For 8 films with (100) faces, minimum direct gap and surface energy were calculated with PBE, using SIESTA 5.4.2. The results are collected below.

```
crystal          crystal structure    film  minimum direct gap (eV)  surface energy (J/m²)
CsAuBr3(100)                I4/mmm  11.9 Å                    0.759                  0.126
AlGaInAs3(100)                Imm2   6.2 Å                    0.774                  0.633
TiGeO4(100)                   Cmmm  16.2 Å                    1.078                  0.536
AlGa2SbAs2(100)              I-4m2   4.2 Å                    1.148                  0.475
GaInO3(100)                   C2/m  19.4 Å                    1.469                  0.467
Al2GaAs3(100)                I-4m2   8.0 Å                    1.635                  0.699
ZrO2(100)                 P4_2/nmc  16.3 Å                    3.356                  1.235
Sr2HfTiO6(100)                I4/m   5.7 Å                    3.496                  0.984
```

ZrO2(100) has the highest surface energy in the table (1.235 J/m²), and CsAuBr3(100) has the lowest surface energy (0.126 J/m²). Minimum direct gap and surface energy mostly change together, with larger minimum direct gaps going along with higher surface energies. GaInO3(100) and AlGaInAs3(100) go against this. GaInO3(100) has the larger minimum direct gap (1.469 eV against 0.774 eV), yet its surface energy, 0.467 J/m², is lower than that of AlGaInAs3(100), 0.633 J/m². The 4 crystals that contain oxygen have a mean surface energy of 0.805 J/m², the others one of 0.483 J/m².